This table gathers calculated gap between filled and empty levels and outward shift of the neighbours for 13 point defects in crystals that contain fluorine. The calculations were done in VASP with r2SCAN.

```
crystal    crystal structure                                            defect  gap between filled and empty levels (eV)  mean outward shift of neighbours (Å)
SrBiS2F                    –  S vacancy (5-fold site), sheet, cell of 19 atoms                                     0.000                                 -0.85
BaZnAsF               P4/nmm                      As vacancy, cell of 31 atoms                                     0.000                                 -0.16
TlAgGeF6               F-43m               Ag-on-Tl antisite, cell of 36 atoms                                     3.254                                 -0.13
K3SiF7                P4/mbm         F vacancy (3-fold site), cell of 43 atoms                                     2.357                                 -0.11
PbF2                    Pnma         F vacancy (4-fold site), cell of 23 atoms                                     0.417                                 -0.06
ScF3               ReO3 type                       F vacancy, cell of 31 atoms                                     0.983                                 -0.04
KMgF3       cubic perovskite                       F vacancy, cell of 39 atoms                                     1.470                                  0.00
NaBiF6                 Fm-3m                      Na vacancy, cell of 31 atoms                                     0.000                                  0.01
Cs2AgBiF6              Fm-3m                      Cs vacancy, cell of 29 atoms                                     0.000                                  0.10
H4NF                  P6_3mc         H vacancy (site 1 of 2), cell of 35 atoms                                     3.066                                  0.11
CsRbKCrF6              F-43m                      Rb vacancy, cell of 39 atoms                                     0.000                                  0.17
KNiF3       cubic perovskite                      Ni vacancy, cell of 39 atoms                                     0.000                                  0.19
CaZnF4                I4_1/a                      Zn vacancy, cell of 23 atoms                                     0.099                                  0.45
```

The gap between filled and empty levels does not follow the outward shift of the neighbours in any obvious direction for this set. The mean outward shift of the neighbours is -0.25 Å for the 3 crystals that contain bismuth and 0.04 Å for those that do not. The largest outward shift of the neighbours belongs to the Zn vacancy in CaZnF4 (0.45 Å). The smallest outward shift of the neighbours belongs to the S vacancy in SrBiS2F (-0.85 Å).